Calculated distance to the site's neighbours, change in volume per atom and density of states near the Fermi level of point defects in crystals that contain phosphorus

The table below lists the distance to the site's neighbours, change in volume per atom and density of states near the Fermi level of 12 point defects in crystals that contain phosphorus, all calculated at the PBE level with VASP 6.6.1.

```
crystal     crystal structure                                                                defect  mean distance to neighbours (Å)  change in volume (%)  DOS within 0.4 eV of the Fermi level (states/eV per atom)
Mg4P2Se                P4/mmm                                            Bi-doped, cell of 28 atoms                           2.8489                   2.1                                                       0.34
Al3B4PN6                 Imm2                                                               8.33% C                           1.6559                   2.0                                                       0.11
Al3PN2                   P3m1                                            Sc-doped, cell of 36 atoms                           2.1687                   1.6                                                       0.05
GaInSbP                   R3m                                            Pb-doped, cell of 28 atoms                           2.8096                   1.5                                                       0.18
AlGa5PN5                 P3m1                                                               6.67% O                           2.0847                   1.3                                                       0.10
BaAl2P2              P6_3/mmc                                            As-doped, cell of 30 atoms                           2.5613                   0.8                                                       0.10
TaNbP2                     Cm                                                              6.25% Si                           2.5774                   0.4                                                       0.26
ScRuP                   P-62m                                                               16.7% S                           2.5160                   0.0                                                       0.45
Ga2PN                    P3m1                                                              5.56% Si                           1.7856                  -0.1                                                       0.06
ZrZn4As2P2             P4/mmm                                                              12.5% Ge                           2.6116                  -0.4                                                       0.19
TaP                   WC type  Mo-doped, −1.2% biaxial strain in the (0001) plane, cell of 36 atoms                           2.5064                  -0.4                                                       0.18
Ti2PBr                  P-6m2                        25% Se, +2% biaxial strain in the (0001) plane                           2.6894                  -2.0                                                       0.85
```

Taken as a whole, the table shows the distance to the site's neighbours increasing with the density of states near the Fermi level, albeit not in every case. The tendency does not hold for ScRuP with 16.7% S and Pb-doped GaInSbP. Although the density of states near the Fermi level of ScRuP with 16.7% S is higher (0.45 states/eV per atom as against 0.18 states/eV per atom), its distance to the site's neighbours of 2.5160 Å is smaller than the 2.8096 Å of Pb-doped GaInSbP.